### Table: minimum direct gap and volume per atom of crystals that contain nitrogen

The following table covers 12 crystals that contain nitrogen. It shows their calculated minimum direct gap and volume per atom, obtained with r2SCAN in the unnamed code. One column needs no calculation at all. The mean atomic mass comes straight from the chemical formula.

```
crystal         structure  mean atomic mass (u)  minimum direct gap (eV)  volume per atom (Å³)
Si5SnN8                Pm                 26.51                      3.7                  11.3
NaLi2Sc3N3Cl3          Cm                 26.68                      3.9                  14.9
Ti2N2O             Cmc2_1                 27.95                      2.5                  16.4
AsNO           I2_12_12_1                 34.98                      3.6                  14.8
Y3Sc4N7              C2/m                 38.90                      1.0                  12.8
GaN              P4_2/mnm                 41.87                      2.3                  11.9
ScAl2In3N6           P31m                 43.95                      1.7                  13.5
AlIn4BN6             P3m1                 48.43                      0.4                  13.2
AlIn2N3              P3m1                 49.77                      0.4                  13.8
YAlAsN               P3m1                 51.20                      2.7                  20.3
Sn3N4               Fd-3m                 58.88                      0.9                  13.2
HfCdN2               P3m1                 79.73                      1.4                  13.6
```

Sorting the rows by mean atomic mass reveals a pattern. Crystals whose mean atomic mass is higher tend to have a minimum direct gap that is smaller, though not in every case. YAlAsN and Y3Sc4N7 go against this tendency. YAlAsN has the higher mean atomic mass of the two (51.20 u and 38.90 u), but its minimum direct gap of 2.7 eV is larger than that of Y3Sc4N7, which is 1.0 eV. It helps to look at a subset. Among the crystals, 3 contain indium. Their mean minimum direct gap is 0.8 eV, against 2.4 eV for the remaining ones.